Listed are 14 crystals that contain fluorine together with their band gaps. The values were calculated in VASP 6.6.1 with LAK. The calculations start from structures that had already been relaxed at the PBEsol level. The column giving the mean atomic mass follows from the formula and therefore carries no computational uncertainty.

| crystal | structure | band gap (eV) | mean atomic mass (u) |
|---|---|---|---|
| LiHF2 | R-3m | 8.80 | 11.49 |
| CsHClF | Ima2 | 5.61 | 47.09 |
| InF3 | R-3c | 5.21 | 42.95 |
| NaIO2F2 | Cmcm | 4.79 | 36.65 |
| BaIF | P4/nmm | 4.42 | 94.41 |
| ZnF2 | rutile | 4.28 | 34.46 |
| KBrF4 | I4/mcm | 3.82 | 32.50 |
| SnF2 | fluorite | 3.67 | 52.24 |
| Cs2HgF4 | I4/mmm | 2.73 | 77.49 |
| Sn2OF5 | C2/m | 2.28 | 43.55 |
| ScZn2S3F | P-6m2 | 2.22 | 41.56 |
| ScZn2Te3F | P-6m2 | 0.21 | 82.50 |
| Cs2CuF4 | I4/mmm | 0.18 | 57.91 |
| LiNbF3 | P6_3/mmc | 0.00 | 31.37 |

With 8.80 eV, LiHF2 shows the largest band gap of the set, while LiNbF3, with 0.00 eV, shows the smallest. For this set of crystals, knowing the mean atomic mass gives little indication of the band gap.